For 10 films with (001) faces that contain copper I have computed the density of states near the Fermi level and surface energy with PBE, using GPAW. The results are collected in the table below.

```
crystal       crystal structure    film  DOS within 0.2 eV of the Fermi level (states/eV per atom)  surface energy (J/m²)
Cu4Pt(001)                 Immm  13.2 Å                                                        0.4                  1.637
Cu2Ru(001)               I4/mmm   5.8 Å                                                        0.9                  1.573
Zn2Cu3(001)                Immm   6.7 Å                                                        0.3                  1.458
MgAl2Cu(001)               Cmcm  14.2 Å                                                        0.4                  1.385
AlCu5(001)                 P2/m  12.6 Å                                                        0.3                  1.330
NiCu2Sn(001)               Cmcm   8.6 Å                                                        0.5                  0.992
CuAuSn(001)              I4/mmm  19.4 Å                                                        0.4                  0.653
CuS(001)                   Cmcm  13.7 Å                                                        0.2                  0.560
CuAgSn(001)              I4/mmm  12.8 Å                                                        0.4                  0.433
CuS2(001)                  Pa-3   8.7 Å                                                        0.6                  0.347
```

Of the crystals in the table, Cu2Ru(001) has the highest density of states near the Fermi level, 0.9 states/eV per atom, and CuS(001) the lowest, 0.2 states/eV per atom. I can see no clear relation between surface energy and density of states near the Fermi level in this table.